The table lists volume per atom, formation energy, minimum direct gap and density for 11 crystals of space group Cm. All values were calculated with PBEsol in the unnamed plane-wave code.

| crystal | volume per atom (Å³) | formation energy (eV/atom) | minimum direct gap (eV) | density (g/cm³) |
|---|---|---|---|---|
| Si12Ge3Sn | 21.27 | 0.0401 | 0.283 | 3.29 |
| Mg4Te3S | 30.26 | −0.9428 | 1.824 | 3.51 |
| Mg3Al2SnO8 | 10.71 | −2.6333 | 2.915 | 4.14 |
| Al3InAs4 | 24.05 | −0.3588 | 1.189 | 4.28 |
| HfSnS4 | 25.24 | −0.8144 | 0.564 | 4.66 |
| Al5In3N8 | 12.18 | −0.8387 | 1.403 | 5.04 |
| Zn3CdSe4 | 23.73 | −0.6252 | 0.946 | 5.46 |
| Al2GaIn3N6 | 13.05 | −0.4805 | 0.645 | 5.85 |
| Zn3CdO4 | 12.76 | −1.3254 | 0.275 | 6.06 |
| AlGa2BiO6 | 11.90 | −1.9142 | 2.551 | 6.58 |
| ZrTi2Pb3O9 | 13.14 | −2.4268 | 2.544 | 8.02 |

At 0.0401 eV/atom, Si12Ge3Sn has the highest formation energy in the table. At the other end stands Mg3Al2SnO8, with −2.6333 eV/atom. In most pairs of crystals, the one with the higher formation energy has the smaller minimum direct gap. One exception is Al3InAs4. Its formation energy of −0.3588 eV/atom exceeds the −1.3254 eV/atom of Zn3CdO4. Its minimum direct gap, 1.189 eV, is nevertheless larger than the 0.275 eV of Zn3CdO4. Split the table by whether the crystals contain oxygen. The 4 that do have a mean formation energy of −2.0749 eV/atom. The others have a mean of −0.5743 eV/atom.